**Minimum optical phonon frequency, formation energy, elastic constant C44 and Young's modulus for crystals of four elements**

The following minimum optical phonon frequency, formation energy, elastic constant C44 and Young's modulus of 12 crystals of four elements come from calculations I ran in VASP with PBEsol.

\begin{tabular}{lrrrr}
\hline
crystal & min. optical phonon at Γ (cm⁻¹) & formation energy (eV/atom) & C44 (GPa) & Young's modulus (GPa) \\
\hline
NaIn3Sb2Te2 (P-4m2) & 27 & -0.2818 & 5 & 24 \\
MgZnPI (P3m1) & 62 & -0.4462 & 6 & 30 \\
CsNaGeF6 (F-43m) & 98 & -2.7274 & 15 & 31 \\
LaSc2S4Cl (P4/mmm) & 42 & -1.9394 & 7 & 44 \\
ZnAg2SnS4 (I-42m) & 45 & -0.3791 & 26 & 52 \\
K2Be2BiAs (P-6m2) & 44 & -0.1657 & 16 & 60 \\
AlTlAsP (R3m) & 48 & -0.1209 & 27 & 81 \\
Ga4Sb2AsP (I-42m) & 64 & -0.1915 & 46 & 92 \\
Ti3Co3Si2Ge (P-62m) & 84 & -0.7850 & 122 & 259 \\
ZrNb3Al2C2 (P3m1) & 80 & -0.6227 & 132 & 282 \\
HfSiGe4N8 (R3m) & 144 & -0.4886 & 105 & 307 \\
Hf2NbCN2 (I4mm) & 130 & -1.4631 & 139 & 447 \\
\hline
\end{tabular}

On the whole, the elastic constant C44 rises with the minimum optical phonon frequency, though not for every pair. The tendency does not hold for MgZnPI and K2Be2BiAs. Although MgZnPI has the higher minimum optical phonon frequency, 62 cm⁻¹ compared with 44 cm⁻¹, its elastic constant C44 of 6 GPa is lower than the 16 GPa of K2Be2BiAs. Mean minimum optical phonon frequency: 109 cm⁻¹ for the 3 crystals that contain germanium, 60 cm⁻¹ for the rest. Of all entries, HfSiGe4N8 shows the highest minimum optical phonon frequency (144 cm⁻¹) and NaIn3Sb2Te2 the lowest (27 cm⁻¹).